**Comparing maximum gap near the Fermi level and maximum atomic spin moment across point defects in crystals that contain silicon**

The maximum gap near the Fermi level and maximum atomic spin moment shown below were not measured but calculated, with PBE in GPAW, for 10 point defects in crystals that contain silicon.

```
crystal    crystal structure                                     defect  max. gap near the Fermi level (eV)  max. spin moment of an atom (μB)
Si2GeO6                   C2                                    16.7% H                               3.600                               0.2
SiO2                      C2                                   12.5% Ag                               3.930                               0.1
Mg4SiGeO8               P3m1                                     25% Ag                               2.251                               0.4
SiGeO4                  Cmmm                 Fe-doped, cell of 24 atoms                               0.498                               1.6
TiSiC2                  P3m1                  N-doped, cell of 36 atoms                               0.619                               0.1
Si2GeN4                   Cc  N vacancy (site 4 of 4), cell of 27 atoms                               1.068                               0.1
Si3Ge3N8                  Pm                 Se-doped, cell of 28 atoms                               1.407                               0.2
Si3N4                   P31c  N vacancy (site 1 of 4), cell of 27 atoms                               1.493                               0.2
Si5GeN8                   Pm                 Bi-doped, cell of 42 atoms                               1.734                               0.2
SiGeN2O                   Cm                                   16.7% Bi                               2.178                               0.2
```

Reading down the column, we find that the maximum gap near the Fermi level is largest for SiO2 with 12.5% Ag, at 3.930 eV, and smallest for Fe-doped SiGeO4, at 0.498 eV. The maximum atomic spin moment and the maximum gap near the Fermi level do not seem to follow each other in any clear way for the crystals listed. The mean maximum gap near the Fermi level is 2.491 eV for the 5 crystals that contain oxygen and 1.264 eV for the crystals that remain.